Calculations with LMBJ in VASP give the band gaps of 9 crystals that contain sulfur. The table collects the results. Before these calculations, all structures were relaxed with HSE06. The mean atomic mass depends only on the formula. It is therefore not an outcome of the calculations.

| crystal | structure | mean atomic mass (u) | band gap (eV) |
|---|---|---|---|
| CuCSN | R3m | 30.41 | 2.864 |
| SiS2 | I-42d | 30.74 | 4.238 |
| AlCuS2 | I-42d | 38.66 | 2.496 |
| In2SeS4 | I4/m | 62.41 | 2.552 |
| In6TeSe2S12 | I4/m | 64.72 | 2.172 |
| In2S3 | R-3c | 65.16 | 1.786 |
| In6Te2SeS12 | I4/m | 67.04 | 2.195 |
| In2TeS4 | I4/m | 69.35 | 2.243 |
| AlAuS2 | P3m1 | 72.02 | 1.862 |

At the top of the range lies SiS2, with a band gap of 4.238 eV. At the bottom lies In2S3, with 1.786 eV. On the whole, the mean atomic mass is lower where the band gap is larger. This is a tendency, not a law. In2TeS4 is an exception. Its band gap is larger than that of In6TeSe2S12 (2.243 eV against 2.172 eV). Yet its mean atomic mass, 69.35 u, is higher than that of In6TeSe2S12, 64.72 u. The mean band gap is 2.190 eV among the 5 crystals that contain indium. It is 2.865 eV among all other entries.